## Data for crystals of four elements: calculated density of states near the Fermi level and Fermi velocity

Listed here are 14 crystals of four elements with their density of states near the Fermi level and Fermi velocity. These are calculated values, obtained with PBEsol in FLEUR, not measurements. All structures were first relaxed with r2SCAN. Only then were the listed properties calculated, with a different method. The mean atomic mass listed here follows from the formula alone and is not an output of the calculations.

| crystal | mean atomic mass (u) | DOS within 0.2 eV of the Fermi level (states/eV per atom) | mean Fermi velocity (×10⁵ m/s) |
|---|---|---|---|
| CoCuRhIr (P3m1) | 104.40 | 1.007 | 3.31 |
| CoCuAgIr (P3m1) | 105.64 | 0.946 | 3.24 |
| TiIrWMo (F-43m) | 129.97 | 0.759 | 3.58 |
| HfTiSiGe (Cmm2) | 81.77 | 0.545 | 3.66 |
| TiCuRuW (P4mm) | 99.08 | 0.469 | 3.67 |
| GaAuTeSe (P4mm) | 118.32 | 0.461 | 6.79 |
| HfTiSiC (R3m) | 66.61 | 0.406 | 4.71 |
| TiMoCN (R3m) | 42.46 | 0.390 | 5.23 |
| TiVIrMo (F-43m) | 96.74 | 0.389 | 3.21 |
| TiTaCN (P4/mmm) | 63.71 | 0.347 | 7.93 |
| ZrTiCN (R3m) | 41.28 | 0.311 | 6.50 |
| TiTaIrMo (F-43m) | 129.25 | 0.300 | 4.75 |
| CuAgPdBi (F-43m) | 121.70 | 0.266 | 7.98 |
| LiCdPtSn (F-43m) | 108.28 | 0.246 | 10.46 |

As a rule, crystals with a higher Fermi velocity have a lower density of states near the Fermi level, though the tendency is not strict. HfTiSiGe and TiVIrMo show an exception. The Fermi velocity is higher for HfTiSiGe (3.66 ×10⁵ m/s, against 3.21 ×10⁵ m/s for TiVIrMo), yet the density of states near the Fermi level of HfTiSiGe is higher: 0.545 states/eV per atom against 0.389 states/eV per atom. It should be kept in mind that not every crystal listed here is known to be makeable. Some have so far been studied only in calculations.